# Crystals of space group Cm that contain lead: formation energy and Young's modulus

Below are 12 crystals of space group Cm that contain lead with their formation energy and Young's modulus, calculated with PET-OMAD-S using UPET 0.3.1.

| crystal | formation energy (eV/atom) | Young's modulus (GPa) |
|---|---|---|
| GeSnPb3C3 | 1.142 | 106.2 |
| SiPb2C | 0.634 | 41.0 |
| Si2Ge2PbC | 0.312 | 66.6 |
| SiSnPb | 0.228 | 48.2 |
| Si5GeSnPb | 0.194 | 80.7 |
| Si2Ge3Pb | 0.168 | 76.5 |
| Si3Ge6SnPb2 | 0.159 | 69.2 |
| Si2Ge4SnPb | 0.120 | 73.9 |
| Ge9Pb | 0.076 | 78.4 |
| Pd8Ge4SnPb3 | −0.426 | 91.1 |
| CdPb4Te2Se3 | −0.441 | 59.5 |
| SnPb4Te2Se3 | −0.442 | 51.8 |

In this set, the Young's modulus and the formation energy seem to vary independently of each other.